All mean nearest-neighbour distance, maximum zone-centre phonon frequency without LO shift, minimum optical phonon frequency and minimum direct gap values for the 11 crystals that contain nitrogen below were calculated in VASP 6.6.1 at the PBEsol level.

| crystal | mean nearest-neighbour distance (Å) | max. phonon at Γ, no LO shift (cm⁻¹) | min. optical phonon at Γ (cm⁻¹) | minimum direct gap (eV) |
|---|---|---|---|---|
| AuCSN (P6_3mc) | 1.51 | 2189.2 | −66.2 | 0.98 |
| ScAl2Ga3N6 (P-4m2) | 1.94 | 772.0 | 93.2 | 2.48 |
| Hf2GeN4 (P2_1/m) | 1.94 | 885.8 | 56.3 | 1.57 |
| YAl2N3 (Immm) | 2.07 | 651.7 | −209.9 | 1.97 |
| HfSnN2F2 (P-4m2) | 2.11 | 602.4 | 84.2 | 1.72 |
| Li5NCl2 (R-3m) | 2.18 | 657.6 | 104.8 | 2.08 |
| YSc2AlN4 (C2/m) | 2.19 | 655.5 | −68.2 | 1.13 |
| TaNb3N4 (Pmm2) | 2.19 | 613.6 | 180.9 | 0.63 |
| Sc4GaN5 (C2/m) | 2.20 | 622.4 | 116.6 | 1.21 |
| YSc2InN4 (Pmm2) | 2.26 | 590.7 | 103.2 | 0.66 |
| Y3InN4 (I4/mmm) | 2.39 | 463.1 | 120.0 | 0.81 |

Of all the crystals in the table, Y3InN4 shows the largest mean nearest-neighbour distance (2.39 Å) and AuCSN the smallest (1.51 Å). In general, a higher maximum zone-centre phonon frequency without LO shift goes along with a smaller mean nearest-neighbour distance in this set. The tendency does not hold for every pair. YSc2AlN4 has the higher maximum zone-centre phonon frequency without LO shift (655.5 cm⁻¹ against 602.4 cm⁻¹ for HfSnN2F2), yet its mean nearest-neighbour distance of 2.19 Å is larger than that of HfSnN2F2, at 2.11 Å. The comparison of Li5NCl2 with YAl2N3 yields an exception too, because the maximum zone-centre phonon frequency without LO shift of Li5NCl2 is higher (657.6 cm⁻¹ against 651.7 cm⁻¹) and yet its mean nearest-neighbour distance is larger, 2.18 Å as opposed to 2.07 Å for YAl2N3.

The phonon frequencies are listed with imaginary values written as negative numbers, so any negative entry shows that the structure is unstable in this form.